**Calculated band gaps for crystals of space group P31m**

Here are calculated band gaps for 14 crystals of space group P31m. The calculations were done with PBE in Quantum ESPRESSO 7.5. The mean atomic mass column comes from the chemical formula alone.

```
crystal,mean atomic mass (u),band gap (eV)
Na2SO,24,1.04
Mg2ZnSi3N6,24,1.19
Mg5ZnO6,24,2.95
Al6P5N,28,1.54
Na2SeO,35,0.59
Na2LiGa3Se3S3,50,0.97
AlGa2In3P6,58,0.85
Mg3Cd3Te2SeS3,70,1.02
AlGa2In3As6,80,0.00
Cd6Te2SeS3,92,0.26
AlGa2In3Sb6,103,0.00
Cd2BiTe6N,121,0.00
Cd2BiPTe6,123,0.00
PtBi2,204,0.00
```

Where the mean atomic mass is higher, the band gap is usually smaller. Mg3Cd3Te2SeS3 does not fit the trend. Compared with Na2SeO, its mean atomic mass is higher (70 u against 35 u), while its band gap is larger (1.02 eV against 0.59 eV). A further case is Al6P5N compared with Na2SO. Its mean atomic mass is higher (28 u versus 24 u), and still the band gap comes out larger for Al6P5N, at 1.54 eV against 1.04 eV for Na2SO.

These calculations say nothing about whether every crystal listed here can actually be made, and some are known only on paper.